**Crystals of two elements, minimum direct gaps**

The table gives minimum direct gaps for 11 crystals of two elements, calculated with r2SCAN+D3(BJ) in VASP 6.6.1. The structures used here had been relaxed with PBE. Unlike the other columns, mean atomic mass is taken from the formula, not calculated.

| crystal | mean atomic mass (u) | minimum direct gap (eV) |
|---|---|---|
| SiO2 (P3_221) | 20.0 | 6.6 |
| SiO2 (P6_222) | 20.0 | 6.3 |
| SiO2 (rutile) | 20.0 | 6.0 |
| MgO (P6_3/mmc) | 20.2 | 3.9 |
| TeO2 (P2_12_12_1) | 53.2 | 3.5 |
| GeO2 (I4/mmm) | 34.9 | 3.4 |
| MgTe (wurtzite) | 76.0 | 3.0 |
| ZnO (rock salt) | 40.7 | 2.6 |
| GaN (wurtzite) | 41.9 | 2.1 |
| GeSe2 (I-42d) | 76.9 | 2.1 |
| In2O3 (Pbcn) | 55.5 | 1.3 |

As a rule, though not in every case, the crystals with a higher mean atomic mass have a smaller minimum direct gap. The tendency fails for MgTe and GaN: mean atomic mass 76.0 u against 41.9 u, minimum direct gap 3.0 eV against 2.1 eV. The crystal with the higher mean atomic mass, MgTe, has the larger minimum direct gap.

The tendency likewise fails for TeO2 against ZnO: a higher mean atomic mass (53.2 u against 40.7 u) goes with a larger minimum direct gap (3.5 eV against 2.6 eV). Split by whether they contain silicon, the crystals give mean minimum direct gaps of 6.3 eV for the 3 that do and 2.7 eV for the others.